VASP was used to calculate maximum atomic spin moment and gap between filled and empty levels at the AM05 level for 14 point defects in crystals that contain silicon, and the table reports the values obtained. The crystal structures were relaxed beforehand with r2SCAN.

| crystal | crystal structure | defect | max. spin moment of an atom (μB) | gap between filled and empty levels (eV) |
|---|---|---|---|---|
| Si3Ge3N8 | P-6 | C-doped, cell of 28 atoms | 0.352 | 0.23 |
| BaSi2 | Pnma | Ti-doped, cell of 24 atoms | 1.018 | 0.00 |
| W2MoSi6 | C222 | Mn-doped, cell of 36 atoms | 1.069 | 0.00 |
| CdSiSnO5 | C2/c | Ga-doped, cell of 32 atoms | 0.189 | 0.05 |
| SiGe3Sn2N8 | R3m | Sn vacancy (6-fold site), cell of 27 atoms | 0.424 | 0.00 |
| SiGe5N8 | I-4 | N interstitial, cell of 29 atoms | 0.309 | 0.12 |
| Mg2SiGeN4 | P2_1 | Bi-doped, cell of 32 atoms | 0.417 | 0.11 |
| In2Si2O7 | C2/m | Pb-doped, cell of 33 atoms | 0.249 | 0.06 |
| ZrSiO4 | I4_1/amd | Ta-doped, cell of 48 atoms | 0.693 | 0.44 |
| MgZnSiO4 | Imma | Zn vacancy, cell of 27 atoms | 0.198 | 0.00 |
| Al2SiGeO7 | Cm | Sb-doped, cell of 44 atoms | 0.215 | 0.47 |
| Sc2SiGeO7 | Cm | 14.3% N | 0.531 | 0.26 |
| SiN2 | Pa-3 | Cl-doped, cell of 48 atoms | 0.271 | 0.07 |
| Ca2SiO4 | I4/mmm | Sb-doped, cell of 35 atoms | 0.288 | 0.00 |

In this set of crystals, gap between filled and empty levels shows no clear dependence on maximum atomic spin moment.